### Table of ionisation energy and maximum atomic spin moment for sheets that contain oxygen

The table lists the ionisation energy and maximum atomic spin moment of 8 sheets that contain oxygen, calculated with rev-vdW-DF2 in VASP.

```
crystal             form  ionisation energy (eV)  max. spin moment of an atom (μB)
V2NiO6          2 layers                     6.5                             1.476
MnH2O2          3 layers                     2.1                             4.500
NiPO3           2 layers                     7.3                             1.547
NiH2O2          2 layers                     2.6                             1.584
NiCl2O8         2 layers                     8.1                             1.584
Cr3AlCl4O4  single layer                     5.8                             2.826
CrClO           2 layers                     5.8                             2.832
CrBrO           2 layers                     5.4                             2.839
```

Crystals with a larger maximum atomic spin moment tend to have a lower ionisation energy. The trend does not hold for CrClO against NiH2O2. Although CrClO has a larger maximum atomic spin moment, 2.832 μB compared with 1.584 μB, its ionisation energy of 5.8 eV is higher than the 2.6 eV of NiH2O2.